The table below lists the volume per atom and density of 9 elemental crystals, calculated with PBE+D3(BJ) in JDFTx.

```
crystal	structure	volume per atom (Å³)	density (g/cm³)
Y	hcp	31.55	4.7
V	bcc	12.85	6.6
Ti	bcc	16.30	4.9
I	Fmmm	37.26	5.7
Mo	bcc	15.35	10.4
Sr	fcc	52.08	2.8
Fe	bcc	11.10	8.4
Sn	diamond	35.50	5.6
Zr	hcp	22.48	6.7
```

There is a general trend for the volume per atom to fall as the density rises, although it does not hold for every crystal. I goes against the trend when set beside Y. Its density is higher, 5.7 g/cm³ against 4.7 g/cm³, while its volume per atom is larger, 37.26 Å³ against 31.55 Å³.

The larger volume per atom of I is more than made up for by the mass of its atoms. With a mean atomic mass of 127 u, against 89 u for Y, I ends up the denser of the two. At the two ends of the volume per atom range stand Sr, at the top with 52.08 Å³, and Fe, at the bottom with 11.10 Å³.